Debye temperature, longitudinal speed of sound and maximum zone-centre phonon frequency without LO shift, computed for crystals of space group Cm

So what's in the table: 14 crystals of space group Cm, with Debye temperature, longitudinal speed of sound and maximum zone-centre phonon frequency without LO shift for each, worked out using EAM in LAMMPS 22 Jul 2025.

| crystal | elastic Debye temperature (K) | longitudinal speed of sound (km/s) | max. phonon at Γ, no LO shift (cm⁻¹) |
|---|---|---|---|
| Co3NiCu2 | 402.95 | 5.201 | 307 |
| Co2CuAg | 296.17 | 4.582 | 261 |
| Ti2TaCo3 | 309.17 | 4.801 | 334 |
| CoCu5Pt | 320.64 | 4.354 | 271 |
| TaAgW3 | 314.18 | 4.634 | 206 |
| Fe3Co3Ni4Pd2 | 345.71 | 4.903 | 283 |
| Ta2W2Mo | 334.68 | 4.877 | 228 |
| Co3Ni3Pd4 | 301.76 | 4.648 | 267 |
| CoNiCu | 405.40 | 5.153 | 300 |
| NiCuAgPd | 265.06 | 4.333 | 235 |
| Fe3CoPt3 | 219.21 | 3.621 | 258 |
| Al5CoPt | 362.42 | 5.212 | 316 |
| Fe3CoNi3 | 368.98 | 5.036 | 290 |
| Ti2Al3Cu | 372.60 | 5.417 | 307 |

Of all the crystals listed, CoNiCu comes out with the highest Debye temperature, 405.40 K, while Fe3CoPt3 has the lowest, 219.21 K. In most cases, a crystal with a higher Debye temperature also has a higher longitudinal speed of sound. One exception is CoCu5Pt against Co3Ni3Pd4: CoCu5Pt has the higher Debye temperature (320.64 K versus 301.76 K), but its longitudinal speed of sound is lower, 4.354 km/s versus 4.648 km/s. Take the 3 crystals that contain silver: mean Debye temperature 291.80 K. The others: mean Debye temperature 340.32 K.